**Crystals that contain aluminium: calculated effective hole mass, elastic constant C11 and band gap**

Calculations with Quantum ESPRESSO 7.5 at the PBE level supply the effective hole mass, elastic constant C11 and band gap of the 11 crystals that contain aluminium assembled in the table.

| crystal | structure | hole mass (mₑ) | C11 (GPa) | band gap (eV) |
|---|---|---|---|---|
| ScAlO3 | R3c | 1.11 | 363.61 | 4.73 |
| GaAl3N4 | P-43m | 0.62 | 277.05 | 3.32 |
| ScAl2In3N6 | P31m | 0.54 | 234.52 | 1.23 |
| AlP | wurtzite | 0.43 | 149.70 | 1.96 |
| AlInS3 | R3c | 0.69 | 143.10 | 1.38 |
| Al2GaAs2P | I-4m2 | 0.21 | 135.36 | 1.30 |
| Al3GaP4 | P-43m | 0.31 | 125.20 | 1.67 |
| AlGa2As3 | I-4m2 | 0.10 | 124.90 | 0.63 |
| AlIn2As2P | I-4m2 | 0.09 | 107.37 | 0.43 |
| AlAs | zinc blende | 0.22 | 103.84 | 1.50 |
| AlSb | zinc blende | 0.16 | 76.76 | 1.23 |

In most of these crystals a higher elastic constant C11 is matched by a larger effective hole mass, although this holds as a tendency rather than a rule. A counterexample is provided by ScAl2In3N6, whose elastic constant C11 is higher than that of AlInS3 (234.52 GPa against 143.10 GPa) while its effective hole mass is smaller (0.54 mₑ against 0.69 mₑ). The highest elastic constant C11 in the set belongs to ScAlO3 (363.61 GPa), and the lowest to AlSb (76.76 GPa). Calculations such as these say nothing about whether all of the crystals can be made, and some remain purely hypothetical.